Here we summarize LDA calculations in the unnamed code of the work function and mean nearest-neighbour distance for 14 sheets that contain tellurium.

\begin{tabular}{lrr}
\hline
crystal & work function (eV) & mean nearest-neighbour distance (Å) \\
\hline
InBiTe3 & 5.6 & 2.9412 \\
ZrSnTe4 & 5.4 & 2.8698 \\
Zr3HfSn4Te16 & 5.4 & 2.8618 \\
ZrTe2 & 5.1 & 2.8588 \\
ZrHfSn2Te8 & 5.4 & 2.8565 \\
ZrHf3Sn4Te16 & 5.4 & 2.8527 \\
HfSnTe4 & 5.3 & 2.8513 \\
HfTe2 & 5.0 & 2.8373 \\
NbTe2 & 4.9 & 2.7659 \\
TiTe2 & 5.0 & 2.7202 \\
Au2Te2Se & 4.9 & 2.6935 \\
Ta3CrTe8 & 4.9 & 2.6689 \\
Ta3CrTe4Se4 & 5.0 & 2.5588 \\
Ta3CrTe3Se5 & 5.0 & 2.5176 \\
\hline
\end{tabular}

- The mean nearest-neighbour distance and the work function tend to move in the same direction here, so crystals with a larger mean nearest-neighbour distance generally have a larger work function.
- One exception is NbTe2, with a mean nearest-neighbour distance of 2.7659 Å and a work function of 4.9 eV, compared with Ta3CrTe4Se4, with a mean nearest-neighbour distance of 2.5588 Å and a work function of 5.0 eV. Its mean nearest-neighbour distance is larger, but its work function is smaller.
- Comparing Au2Te2Se with Ta3CrTe3Se5 gives a further exception. The mean nearest-neighbour distance is larger for Au2Te2Se (2.6935 Å against 2.5176 Å), but the work function of Au2Te2Se is smaller (4.9 eV against 5.0 eV).
- Of all the crystals listed, InBiTe3 has the largest mean nearest-neighbour distance (2.9412 Å) and Ta3CrTe3Se5 the smallest (2.5176 Å).